We calculated the maximum zone-centre phonon frequency without LO shift and mean nearest-neighbour distance of 12 crystals that contain platinum with r2SCAN, using GPAW, and collected the results in the table below.

<table>
<tr><th>crystal</th><th>structure</th><th>max. phonon at Γ, no LO shift (cm⁻¹)</th><th>mean nearest-neighbour distance (Å)</th></tr>
<tr><td>HgPt3</td><td>Cu3Au type</td><td>169</td><td>2.86</td></tr>
<tr><td>CuAgPt2</td><td>P4/mmm</td><td>203</td><td>2.74</td></tr>
<tr><td>Co3Pt</td><td>Cu3Au type</td><td>223</td><td>2.59</td></tr>
<tr><td>Al3Pt2</td><td>P-3m1</td><td>357</td><td>2.52</td></tr>
<tr><td>LiIn2Pt</td><td>Heusler</td><td>306</td><td>2.83</td></tr>
<tr><td>LiAl2Pt</td><td>Heusler</td><td>435</td><td>2.62</td></tr>
<tr><td>HfPt</td><td>Cmcm</td><td>156</td><td>2.74</td></tr>
<tr><td>Al2CoPt</td><td>Heusler</td><td>327</td><td>2.58</td></tr>
<tr><td>YPt3</td><td>Cu3Au type</td><td>194</td><td>2.90</td></tr>
<tr><td>Pt3Sn</td><td>Cu3Au type</td><td>171</td><td>2.85</td></tr>
<tr><td>PtRu</td><td>R-3m</td><td>208</td><td>2.73</td></tr>
<tr><td>AlPt</td><td>CsCl type</td><td>223</td><td>2.66</td></tr>
</table>

Of all the crystals listed, LiAl2Pt has the highest maximum zone-centre phonon frequency without LO shift at 435 cm⁻¹, while HfPt has the lowest at 156 cm⁻¹. There is a tendency for a larger mean nearest-neighbour distance to come with a lower maximum zone-centre phonon frequency without LO shift, with some exceptions. One exception is LiIn2Pt compared with PtRu: LiIn2Pt has the larger mean nearest-neighbour distance of the two (2.83 Å against 2.73 Å), yet its maximum zone-centre phonon frequency without LO shift is higher (306 cm⁻¹ against 208 cm⁻¹). If we take only the 4 crystals that contain aluminium, the mean maximum zone-centre phonon frequency without LO shift is 336 cm⁻¹. For the rest it is 204 cm⁻¹.